Listed below are 14 crystals of space group P4/mmm that contain oxygen together with their bulk modulus, Poisson's ratio and elastic constant C11, as calculated with PET-OMAD-S in UPET 0.3.1. Whether every crystal listed here can be made is not something these calculations can answer, and some are known only on paper.

```
crystal    bulk modulus (GPa)  Poisson's ratio  C11 (GPa)
Mg3ZnO4                   172            0.230        336
LuBi2ClO4                  72            0.234        175
LuBi2IO4                   63            0.235        176
BaSrHf2O6                 164            0.249        338
LuBi2BrO4                  80            0.257        186
BaSrZr2O6                 155            0.258        314
Ba2VInO6                  139            0.263        254
Ba2TiMoO6                 180            0.265        325
SrCuO2                    119            0.268        259
Re3MoO12                  239            0.272        621
ReWO6                     242            0.276        633
SrAgO2                     99            0.294        263
Sr2VInO6                  149            0.297        277
SrAuO2                    102            0.308        258
```

In this set, no crystal exceeds SrAuO2 in Poisson's ratio (0.308), and none falls below Mg3ZnO4 (0.230). No clear connection between the Poisson's ratio and the elastic constant C11 emerges from these data.

No simple group trend appears in LuBi2ClO4 0.234, LuBi2BrO4 0.257, LuBi2IO4 0.235: as one element moves down its group, the Poisson's ratio does not change monotonically. If we separate out the 3 crystals that contain bismuth, their mean Poisson's ratio comes to 0.242, while the rest average 0.271.